## Mean nearest-neighbour distance and density of states near the Fermi level in crystals that contain aluminium

For 9 crystals that contain aluminium, the mean nearest-neighbour distance and density of states near the Fermi level given below were obtained from PBE calculations performed in VASP 6.6.1. The mean atomic mass requires no calculation, since it is fixed by the chemical formula.

| crystal | mean nearest-neighbour distance (Å) | mean atomic mass (u) | DOS within 0.2 eV of the Fermi level (states/eV per atom) |
|---|---|---|---|
| CaAl2Ge2 (P-3m1) | 2.6569 | 47.9 | 0.1 |
| HfAlB4 (Pmmm) | 1.9829 | 41.5 | 0.1 |
| AlSbAsP (Pmm2) | 2.4969 | 63.7 | 0.3 |
| LaMgAlAu (F-43m) | 3.1114 | 96.8 | 0.4 |
| MnAl2Ag (P4/mmm) | 2.6364 | 54.2 | 0.5 |
| Al2CoRu (Heusler) | 2.5414 | 53.5 | 0.5 |
| TiNbAl2Ru4 (P4/mmm) | 2.6523 | 74.9 | 0.6 |
| Al4CoNi3 (R3) | 2.4099 | 42.9 | 0.7 |
| NbAl (WC type) | 2.8731 | 59.9 | 0.7 |

For the majority of entries, a higher mean atomic mass is accompanied by a larger mean nearest-neighbour distance. The tendency does not hold for AlSbAsP relative to CaAl2Ge2: with 63.7 u against 47.9 u, AlSbAsP has the higher mean atomic mass, but its mean nearest-neighbour distance of 2.4969 Å is smaller than that of CaAl2Ge2, 2.6569 Å. With 3.1114 Å, LaMgAlAu shows the largest mean nearest-neighbour distance of the crystals listed, whereas HfAlB4 shows the smallest mean nearest-neighbour distance, 1.9829 Å.